### Calculated mean nearest-neighbour distance and elastic constant C13 of crystals that contain tellurium

The following table gives mean nearest-neighbour distance and elastic constant C13 for 6 crystals that contain tellurium. These are calculated values, obtained with UPET at the PET-OMat-S level.

| crystal | structure | mean nearest-neighbour distance (Å) | C13 (GPa) |
|---|---|---|---|
| MgSnTeC | R3m | 2.3518 | 26 |
| In2TeC | R3m | 2.3937 | 19 |
| Mg4As2Te | P-6m2 | 2.6047 | 15 |
| La2ZnP2Te | P-6m2 | 2.6394 | 34 |
| CuPtTe2 | P4/mmm | 2.7629 | 47 |
| Ga2TeS | R-3m | 2.7677 | 44 |

Of the crystals listed, CuPtTe2 has the highest elastic constant C13 (47 GPa) and Mg4As2Te the lowest (15 GPa). Crystals whose mean nearest-neighbour distance is larger mostly show a higher elastic constant C13 as well. Mg4As2Te and MgSnTeC are an exception: the mean nearest-neighbour distance of Mg4As2Te is larger (2.6047 Å against 2.3518 Å), but its elastic constant C13 of 15 GPa is lower than that of MgSnTeC (26 GPa).